**Calculated maximum gap near the Fermi level, change in volume per atom and distance to the site's neighbours for point defects in crystals that contain hydrogen**

This table covers 6 point defects in crystals that contain hydrogen. Its columns hold the maximum gap near the Fermi level, change in volume per atom and distance to the site's neighbours, which we obtain from r2SCAN+D3(BJ) calculations in VASP.

| crystal | crystal structure | defect | max. gap near the Fermi level (eV) | change in volume (%) | mean distance to neighbours (Å) |
|---|---|---|---|---|---|
| ZnCdH4O4 | P2/m | Al-doped, cell of 40 atoms | 2.546 | 0.7 | 1.925 |
| ScHO2 | Cmc2_1 | 12.5% N | 2.759 | 3.4 | 1.030 |
| SiH | P-3m1 | Sb-doped, cell of 36 atoms | 1.683 | 3.0 | 1.714 |
| H6C6Br3N | P2_1/m | S-doped, cell of 32 atoms | 2.410 | -0.8 | 1.697 |
| Mg2H2O3 | P-3m1 | N-doped, cell of 28 atoms | 2.417 | 2.0 | 2.163 |
| CaH2O2 | P-3m1 | N-doped, cell of 30 atoms | 3.452 | 1.2 | 1.024 |

In this table, the change in volume per atom and the distance to the site's neighbours show no clear relation. The change in volume per atom is largest for ScHO2 with 12.5% N and smallest for S-doped H6C6Br3N: 3.4 % against -0.8 %.